**Reading a table of lattice thermal conductivity at 300 K and estimated Vickers hardness for crystals of space group R3m**

Here we look at 10 crystals of space group R3m. For each one, the lattice thermal conductivity at 300 K and estimated Vickers hardness were computed with PET-MAD-S 1.6, using UPET 0.3.1, and the results are collected in the table.

```
crystal      lattice thermal conductivity at 300 K (W/(m K))  estimated Vickers hardness (GPa)
Ga5Sb3P2                                               17.43                                 5
Al2GaIn2N5                                             61.68                                13
GaIn6As7                                               15.11                                 4
GaIn6Sb7                                               11.08                                 3
Al3GaInSb5                                             17.30                                 4
Al2GaIn2P5                                             31.27                                 6
Al4AsP3                                                59.78                                 7
GaIn6P7                                                37.94                                 5
Al3Ga2As3P2                                            35.68                                 6
AlIn4As2P3                                             19.91                                 5
```

- Of all the crystals listed, Al2GaIn2N5 has the highest estimated Vickers hardness and GaIn6Sb7 the lowest estimated Vickers hardness, with 13 GPa and 3 GPa.
- In this table, lattice thermal conductivity at 300 K and estimated Vickers hardness tend to move in the same direction, with a higher lattice thermal conductivity at 300 K in most cases pairing with a higher estimated Vickers hardness.
- Not every pair follows this rule. GaIn6P7 has a higher lattice thermal conductivity at 300 K than Al2GaIn2P5 (37.94 W/(m K) against 31.27 W/(m K)), yet its estimated Vickers hardness is lower: 5 GPa against 6 GPa.
- If we take only the crystals that contain aluminium, there are 6 of them, and their mean estimated Vickers hardness is 7 GPa. The remaining ones come to 4 GPa.
- In GaIn6P7 5 GPa, GaIn6As7 4 GPa, GaIn6Sb7 3 GPa, a single element is replaced by the next one down its group each time, and the estimated Vickers hardness goes down with each replacement.